## Calculated shear modulus, formation energy and elastic constant C13 of crystals that contain arsenic

We calculated the shear modulus, formation energy and elastic constant C13 of 11 crystals that contain arsenic. The method was SevenNet-l3i5. The calculations ran in SevenNet. The mean atomic mass comes from the formula alone. No calculation was needed for it.

```
crystal    structure  mean atomic mass (u)  shear modulus (GPa)  formation energy (eV/atom)  C13 (GPa)
LaTiAsO6        P312                 39.74                52.98                      −2.538      86.49
MgHfAs2        I-42d                 88.16                10.33                      −0.510      50.97
Ga5As4P          R3m                 67.93                31.34                      −0.359      35.40
Ga4SbAs2P        R3m                 72.68                28.81                      −0.284      36.56
Ga3In4As7        R3m                 85.21                24.08                      −0.261      32.31
GaIn4As5         R3m                 90.36                22.26                      −0.243      31.88
In5As2P3         R3m                 81.69                27.83                      −0.228      30.83
In7As3P4         R3m                 82.31                27.50                      −0.225      30.78
Al5Sb4As         R3m                 69.69                17.92                      −0.222      37.23
AlInBiAs         R3m                106.43                14.59                      −0.099      29.18
Hg6Sb3As        R-3m                164.37                 3.55                       0.174      33.43
```

Compare the mean atomic mass with the shear modulus. Where the mean atomic mass is higher, the shear modulus tends to be lower. The tendency does not hold for In7As3P4 and Al5Sb4As. The mean atomic mass of In7As3P4 is 82.31 u, that of Al5Sb4As is 69.69 u. The shear modulus of In7As3P4 is 27.50 GPa, that of Al5Sb4As is 17.92 GPa, so it is higher for In7As3P4.